### On the density of states near the Fermi level and work function of films that contain hafnium

Calculations with HSE06 in the unnamed plane-wave code gave the density of states near the Fermi level and work function listed here for 13 films that contain hafnium. The structures had been relaxed beforehand with PBEsol.

| crystal | film | DOS within 0.2 eV of the Fermi level (states/eV per atom) | work function (eV) |
|---|---|---|---|
| HfTi3Pd2(101) | 12 Å, Hf at the surface | 0.6 | 3.2 |
| Hf2In4Tl(100) | 10 Å, Tl at the surface | 0.6 | 3.8 |
| Hf2In5(100) | 10 Å, In at the surface | 0.6 | 3.8 |
| Hf13Ti2Si10(101) | 8 Å, Ti at the surface | 0.5 | 3.9 |
| Hf2TaSi2(100) | 14 Å, Hf at the surface | 0.5 | 4.0 |
| Hf2Ge2SbP(100) | 8 Å, P at the surface | 0.4 | 4.3 |
| Hf2Ge2BiSb(100) | 8 Å, Bi at the surface | 0.4 | 4.0 |
| Hf5Si2Ge3Te5(100) | 10 Å, Si at the surface | 0.2 | 4.5 |
| Hf5V2B14(10-11) | 15 Å, V at the surface | 0.2 | 4.8 |
| Hf5Ti2B14(10-11) | 15 Å, Ti at the surface | 0.2 | 4.7 |
| Zr2HfB6(10-11) | 13 Å, Hf at the surface | 0.1 | 4.4 |
| HfB2(10-11) | 15 Å, Hf at the surface | 0.1 | 4.3 |
| Zr2Hf5B14(10-11) | 15 Å, Zr at the surface | 0.1 | 4.1 |

Crystals with a larger work function mostly had a lower density of states near the Fermi level. A counterexample was Hf5Si2Ge3Te5(100) compared with Zr2Hf5B14(10-11). Its work function of 4.5 eV exceeded the 4.1 eV of Zr2Hf5B14(10-11), but its density of states near the Fermi level of 0.2 states/eV per atom was higher than the 0.1 states/eV per atom of Zr2Hf5B14(10-11). A further exception appeared when Hf5V2B14(10-11) was compared with Zr2HfB6(10-11). Despite the larger work function of Hf5V2B14(10-11) (4.8 eV, against 4.4 eV for Zr2HfB6(10-11)), the density of states near the Fermi level of Hf5V2B14(10-11) came out higher: 0.2 states/eV per atom for Hf5V2B14(10-11) and 0.1 states/eV per atom for Zr2HfB6(10-11). For work function, the extremes were Hf5V2B14(10-11) at 4.8 eV and HfTi3Pd2(101) at 3.2 eV. For the crystals that contain boron, 5 in all, the mean work function came to 4.5 eV. The others averaged 3.9 eV.